The table lists defect formation energy and maximum shift of a host atom for 10 lithium interstitials. All values were calculated with r2SCAN in the unnamed plane-wave code.

\begin{tabular}{lrrrr}
\hline
crystal & crystal structure & defect & defect formation energy (eV) & max. shift of a host atom (Å) \\
\hline
KMgF3 & cubic perovskite & Li interstitial, cell of 41 atoms & 3.80 & 0.356 \\
ScAl2BiO6 & R3 & Li interstitial, cell of 41 atoms & 2.33 & 1.144 \\
Y2O3 & R-3c & Li interstitial, cell of 31 atoms & 2.05 & 0.344 \\
ZrO2 & P4\_2/nmc & Li interstitial, cell of 49 atoms & 1.75 & 0.173 \\
Na2LiRh3O6 & C2/m & Li interstitial, cell of 37 atoms & 1.05 & 1.035 \\
Ba2MgP2 & Ibam & Li interstitial, cell of 31 atoms & 0.63 & 0.336 \\
Ga2SbAs & R3m & Li interstitial, cell of 53 atoms & 0.00 & 0.126 \\
ZnCd5Se3S3 & P3m1 & Li interstitial, cell of 49 atoms & -0.18 & 0.139 \\
MnNiHO3 & Cmc2\_1 & Li interstitial, cell of 25 atoms & -0.30 & 0.249 \\
GaInCdSe4 & I-4 & Li interstitial, cell of 36 atoms & -0.79 & 0.158 \\
\hline
\end{tabular}

The Li interstitial in ScAl2BiO6 has the largest maximum shift of a host atom in the table, 1.144 Å. The smallest maximum shift of a host atom belongs to the Li interstitial in Ga2SbAs, with 0.126 Å. Sorted by maximum shift of a host atom, the crystals show a mostly rising defect formation energy. A crystal with a larger maximum shift of a host atom usually has a higher defect formation energy. Compare the Li interstitial in Na2LiRh3O6 and the Li interstitial in Y2O3. For the Li interstitial in Na2LiRh3O6, the maximum shift of a host atom is 1.035 Å, for the Li interstitial in Y2O3 it is 0.344 Å. So the maximum shift of a host atom of the Li interstitial in Na2LiRh3O6 is larger. But the defect formation energy of the Li interstitial in Na2LiRh3O6, 1.05 eV, is lower than that of the Li interstitial in Y2O3, 2.05 eV.